Calculated maximum gap near the Fermi level and defect formation energy of point defects in crystals that contain phosphorus

Calculations with r2SCAN in GPAW 26.7.0 were carried out for 13 point defects in crystals that contain phosphorus, and the resulting maximum gap near the Fermi level and defect formation energy are collected below.

\begin{tabular}{lrrrr}
\hline
crystal & crystal structure & defect & max. gap near the Fermi level (eV) & defect formation energy (eV) \\
\hline
AlInSbP & Pmm2 & Al-on-In antisite, cell of 32 atoms & 0.628 & -0.3 \\
AlP & zinc blende & Li interstitial, cell of 55 atoms & 1.897 & 0.4 \\
AlInAsP & Cm & In-on-Al antisite (next to 1 As and 3 P), cell of 36 atoms & 1.542 & 0.6 \\
B2PN & R3m & B-on-P antisite, cell of 52 atoms & 0.203 & 0.7 \\
Al2SbP & P3m1 & Sb-on-P antisite, cell of 36 atoms & 0.786 & 0.7 \\
B12AsP & R3m & As-on-P antisite, cell of 56 atoms & 2.772 & 0.8 \\
CuAgPO4 & P2\_1/c & Ag vacancy, cell of 27 atoms & 2.440 & 1.0 \\
B3P2N & Imm2 & P-on-B antisite (next to 2 N), cell of 30 atoms & 1.218 & 2.1 \\
PtP2 & Pa-3 & H interstitial, cell of 25 atoms & 0.898 & 2.1 \\
NaSnP & P6\_3mc & Sn-on-Na antisite, cell of 24 atoms & 0.637 & 2.2 \\
Al3As2P & I-4m2 & As-on-Al antisite (next to 4 As), cell of 30 atoms & 1.069 & 2.8 \\
AlIn6As6P & Cm & In vacancy (site 5 of 6), cell of 27 atoms & 0.541 & 4.0 \\
B6P & R-3m & B interstitial, cell of 29 atoms & 0.736 & 5.7 \\
\hline
\end{tabular}

Of the crystals listed, the B interstitial in B6P has the highest defect formation energy, at 5.7 eV, and the Al-on-In antisite in AlInSbP the lowest, at -0.3 eV. For the crystals listed, the defect formation energy shows no clear dependence on the maximum gap near the Fermi level. Although the maximum gap near the Fermi level is almost equal for the Al-on-In antisite in AlInSbP and the Sn-on-Na antisite in NaSnP (0.628 eV against 0.637 eV), the defect formation energy differs clearly, at -0.3 eV and 2.2 eV. The defects considered are neutral, and the energies refer to atoms exchanged with the pure elements.